## Computed band gap, electron affinity and ionisation energy for films that contain zinc

I calculated the band gap, electron affinity and ionisation energy of 12 films that contain zinc with HSE06 in VASP 6.6.1, and the table below lists the results. Geometries: relaxed earlier with r2SCAN, then kept fixed for these calculations.

| crystal | crystal structure | film | band gap (eV) | electron affinity (eV) | ionisation energy (eV) |
|---|---|---|---|---|---|
| ZnSiO3(11-20) | R3m | 7.8 Å | 4.62 | 3.55 | 8.162 |
| Zn2AgBO4(100) | I-42m | 9.5 Å | 2.14 | 5.14 | 7.278 |
| MgZn2CdS4(010) | Cm | 3.9 Å | 4.07 | 2.96 | 7.038 |
| ZnHgSe2(11-20) | R3m | 6.2 Å | 2.04 | 4.05 | 6.087 |
| MnZnS2(11-20) | P3m1 | 5.8 Å | 2.79 | 3.27 | 6.055 |
| MgZnCd3Te5(11-20) | R3m | 4.5 Å | 2.96 | 3.06 | 6.012 |
| Zn2TeSe(11-20) | R3m | 8.3 Å | 2.68 | 3.29 | 5.973 |
| ZnCd4Te4Se(11-20) | R3m | 4.5 Å | 2.78 | 3.19 | 5.969 |
| Zn2CdHg3Te6(010) | Cm | 13.4 Å | 1.62 | 3.98 | 5.595 |
| ZnHg4Te5(11-20) | R3m | 4.5 Å | 2.10 | 3.45 | 5.556 |
| MgZnO2(110) | P4/mmm | 8.5 Å | 2.87 | 2.60 | 5.475 |
| ZnSnAs2(110) | I-42d | 6.2 Å | 0.60 | 4.69 | 5.293 |

The band gap runs from 0.60 eV for ZnSnAs2(110) up to 4.62 eV for ZnSiO3(11-20). On the whole the band gap falls as the electron affinity rises, with some exceptions.

Compare ZnSiO3(11-20) and ZnCd4Te4Se(11-20). The electron affinity of ZnSiO3(11-20) is larger (3.55 eV against 3.19 eV), and still its band gap is larger (4.62 eV against 2.78 eV). Zn2AgBO4(100) and Zn2CdHg3Te6(010) also go against the trend. Zn2AgBO4(100) has the larger electron affinity of the two (5.14 eV against 3.98 eV), but its band gap is larger than that of Zn2CdHg3Te6(010) (2.14 eV against 1.62 eV). The 3 crystals that contain magnesium have a mean band gap of 3.30 eV, the others one of 2.37 eV.